Below are 7 elemental crystals with their volume per atom and density, as calculated using VASP 6.6.1 with PBE+D4.

| crystal | volume per atom (Å³) | density (g/cm³) |
|---|---|---|
| Tm (bcc) | 33.5 | 8.364 |
| Sn (bcc) | 26.2 | 7.515 |
| Sc (fcc) | 24.3 | 3.072 |
| Ge (Cmmm) | 18.6 | 6.491 |
| Ti (fcc) | 17.0 | 4.673 |
| Si (I4_1/amd) | 14.8 | 3.160 |
| C (P4/mmm) | 13.7 | 1.454 |

Of all entries, Tm has the highest density at 8.364 g/cm³, while C has the lowest at 1.454 g/cm³. Volume per atom and density tend to rise together here, with some exceptions. Against the tendency, Sc shows a larger volume per atom than Ti (24.3 Å³ vs. 17.0 Å³), while its density is lower (3.072 g/cm³ vs. 4.673 g/cm³). In g/cm³, density is 1.6605 times the mean atomic mass in u divided by the volume per atom in Å³.